**Sheets that contain iodine compared by electron affinity and mean nearest-neighbour distance**

The table below lists the electron affinity and mean nearest-neighbour distance of 7 sheets that contain iodine, as calculated with rev-vdW-DF2 in Quantum ESPRESSO.

| crystal | form | electron affinity (eV) | mean nearest-neighbour distance (Å) |
|---|---|---|---|
| TlI | 4 layers | 3.146 | 3.3306 |
| Ge2IN | single layer | 4.425 | 2.1835 |
| TlAuI4 | 2 layers | 5.701 | 2.8117 |
| GeI2 | single layer | 3.905 | 3.0179 |
| SnPbI6 | single layer | 5.597 | 2.9509 |
| CdI2 | single layer | 4.115 | 3.0113 |
| SbI3 | single layer | 4.158 | 3.0488 |

TlI stands at the upper end of the range, with a mean nearest-neighbour distance of 3.3306 Å, and Ge2IN at the lower end, with 2.1835 Å. In general, the electron affinity decreases as the mean nearest-neighbour distance increases, although the correspondence is not strict. TlAuI4 departs from this tendency. Its mean nearest-neighbour distance is larger than that of Ge2IN (2.8117 Å against 2.1835 Å), yet its electron affinity is larger (5.701 eV against 4.425 eV).